Band gap, formation energy and volume per atom of crystals that contain zinc

We start from a table of 14 crystals that contain zinc. The columns give the band gap, formation energy and volume per atom, which were obtained from LDA calculations run in CP2K.

\begin{tabular}{lrrrr}
\hline
crystal & structure & band gap (eV) & formation energy (eV/atom) & volume per atom (Å³) \\
\hline
MgZnO2 & R-3m & 2.603 & -2.1959 & 9.37 \\
TiZnCdSnO6 & R3 & 2.420 & -2.1154 & 11.23 \\
Mg3ZnS4 & R-3m & 1.483 & -1.2995 & 16.80 \\
Zn5CdS2O4 & P3m1 & 0.000 & -1.2022 & 14.45 \\
ZnNiO2 & R-3m & 0.258 & -1.1163 & 8.98 \\
Mg2Zn2TeS3 & Amm2 & 0.843 & -0.9731 & 22.68 \\
Zn2SiGeN4 & Pc & 3.073 & -0.8629 & 10.48 \\
ZnSCl & P2\_1/m & 0.000 & -0.8627 & 18.05 \\
Zn2In2Se3S & P4/mmm & 0.000 & -0.4640 & 20.24 \\
ZnAl2Te4 & P-42m & 1.397 & -0.4553 & 29.14 \\
ZnHgSe2 & P3m1 & 0.000 & -0.4065 & 24.84 \\
ZnHg2Te3 & Imm2 & 0.000 & -0.2327 & 31.55 \\
Zn6Te5Se & C2/m & 0.000 & -0.1996 & 21.62 \\
ZnSnSbP & Cc & 0.354 & -0.0896 & 25.48 \\
\hline
\end{tabular}

Now compare formation energy with volume per atom. On the whole, the crystals with a higher formation energy are also the ones whose volume per atom is larger. Compare ZnNiO2 and TiZnCdSnO6. ZnNiO2 has the higher formation energy, −1.1163 eV/atom against −2.1154 eV/atom. But its volume per atom, 8.98 Å³, is smaller than the 11.23 Å³ of TiZnCdSnO6. A further exception is found with Zn2SiGeN4 and Mg3ZnS4. Of the two, Zn2SiGeN4 has the higher formation energy, −0.8629 eV/atom compared with −1.2995 eV/atom for Mg3ZnS4, but its volume per atom is smaller, at 10.48 Å³ against 16.80 Å³. If we pick out the 4 crystals that contain oxygen, their mean volume per atom is 11.01 Å³, compared with 22.09 Å³ for the remaining ones. Reading down the volume per atom column, ZnHg2Te3 has the largest value at 31.55 Å³, and ZnNiO2 has the smallest at 8.98 Å³.

With LDA, calculated band gaps usually come out smaller than the measured ones.